Computed band gaps for a set of crystals that contain lanthanum

Listed in the table are the band gaps of 13 crystals that contain lanthanum, computed with HSE03 using the unnamed code. Before these calculations, the structures had been relaxed with another method, PBEsol. Do not mistake the mean atomic mass for a computed property, because it comes straight from the formula of each crystal.

| crystal | mean atomic mass (u) | band gap (eV) |
|---|---|---|
| LaSc2F9 (Cmmm) | 33.32 | 8.3 |
| LaLuO3 (P3m1) | 72.38 | 5.4 |
| La2LuScO6 (P3m1) | 59.37 | 5.0 |
| La2LuScO6 (Pm) | 59.37 | 4.7 |
| La2LuAlO6 (Pm) | 57.58 | 4.5 |
| SrLaAlO4 (I4mm) | 45.36 | 4.3 |
| La2ScAlO6 (P4/mmm) | 44.58 | 4.1 |
| LaLuIn2O6 (R32) | 63.95 | 4.0 |
| NaLiLa2Ti4O12 (I4/mmm) | 34.56 | 3.3 |
| KLaTi2O6 (I-42m) | 36.97 | 3.2 |
| La2YAlO6 (P4/mmm) | 48.97 | 3.0 |
| LaCrAsS (P4/nmm) | 74.47 | 0.0 |
| La2AlBiO6 (P4/mmm) | 60.98 | 0.0 |

If we separate out the 4 crystals that contain scandium, their band gap averages 5.5 eV, against 3.1 eV for the others. We looked for a connection between band gap and mean atomic mass in these data but found none that is clear.